### Crystals of space group R3m: computed elastic constant C12, heat capacity at 300 K and entropy at 298 K

For 18 crystals of space group R3m we compute the elastic constant C12, heat capacity at 300 K and entropy at 298 K with PBEsol in Quantum ESPRESSO. The table gives the values. We compute the mean atomic mass from the formula rather than from the simulations.

| crystal | C12 (GPa) | mean atomic mass (u) | isobaric heat capacity at 300 K (J/(K·mol of atoms)) | entropy at 298 K (J/(K·mol of atoms)) |
|---|---|---|---|---|
| AlBPN | 79.8 | 20.69 | 15.6 | 10.8 |
| AlBP2 | 48.2 | 24.93 | 18.7 | 16.3 |
| Al2PN | 63.0 | 24.74 | 19.0 | 16.8 |
| AlBSbN | 66.9 | 43.39 | 18.5 | 18.0 |
| GaInN2 | 101.4 | 53.14 | 18.9 | 19.7 |
| KNbO3 | 97.4 | 36.00 | 20.1 | 20.7 |
| CdGeN2 | 91.5 | 53.26 | 19.5 | 22.3 |
| GaBAs2 | 45.4 | 57.59 | 21.2 | 24.8 |
| GaAlAs2 | 43.5 | 61.64 | 22.7 | 30.1 |
| Al2SbAs | 37.8 | 62.66 | 22.6 | 30.4 |
| MgZnSeS | 42.6 | 50.18 | 22.9 | 31.3 |
| AlInAs2 | 41.6 | 72.91 | 23.1 | 33.1 |
| ZnHgS2 | 48.1 | 82.52 | 23.1 | 36.6 |
| MgCdSe2 | 40.0 | 73.66 | 23.6 | 37.9 |
| MgCdTe2 | 30.8 | 97.98 | 24.0 | 42.9 |
| ZnCdTe2 | 32.2 | 108.25 | 24.3 | 44.1 |
| HgCdSe2 | 42.3 | 117.74 | 24.2 | 46.4 |
| HgZnTe2 | 32.9 | 130.29 | 24.4 | 47.0 |

The elastic constant C12 spans from 30.8 GPa for MgCdTe2 to 101.4 GPa for GaInN2. Sorting by heat capacity at 300 K, we find that the elastic constant C12 mostly falls as the heat capacity at 300 K rises.

KNbO3 departs from this tendency. Its heat capacity at 300 K is higher than that of AlBP2 (20.1 J/(K·mol of atoms) against 18.7 J/(K·mol of atoms)), but its elastic constant C12 is higher (97.4 GPa against 48.2 GPa). Another exception concerns ZnHgS2 and Al2SbAs. The heat capacity at 300 K of ZnHgS2 reaches 23.1 J/(K·mol of atoms), while that of Al2SbAs is 22.6 J/(K·mol of atoms), but the elastic constant C12 of ZnHgS2 is higher at 48.1 GPa compared with 37.8 GPa for Al2SbAs.